For 11 crystals that contain arsenic I computed bulk modulus and band gap at the LDA level in SIESTA 5.4.2. The table gives the values.

```
crystal     structure  bulk modulus (GPa)  band gap (eV)
In2AsP         P4/mmm                78.2           0.00
CsZn4AsP2      P4/mmm                50.2           0.28
Zn2AsI            R3m                40.2           0.31
Si3As4          P-43m                64.2           0.35
MgZnAsI          P3m1                31.6           0.48
AlBAs2          P-4m2                97.3           0.73
Mg3AsP           Pmm2                53.1           1.18
Li3As           Fm-3m                47.2           1.22
Al4As3P         P-43m                78.2           1.24
Ba2BiAsO6       Fm-3m               145.0           1.29
Mg4AsBr4Cl        P-6                37.5           2.02
```

The band gap and the bulk modulus do not appear to be related in any clear way here. The highest bulk modulus in the table belongs to Ba2BiAsO6 (145.0 GPa), the lowest to MgZnAsI (31.6 GPa). With LDA, calculated band gaps usually come out smaller than measured values.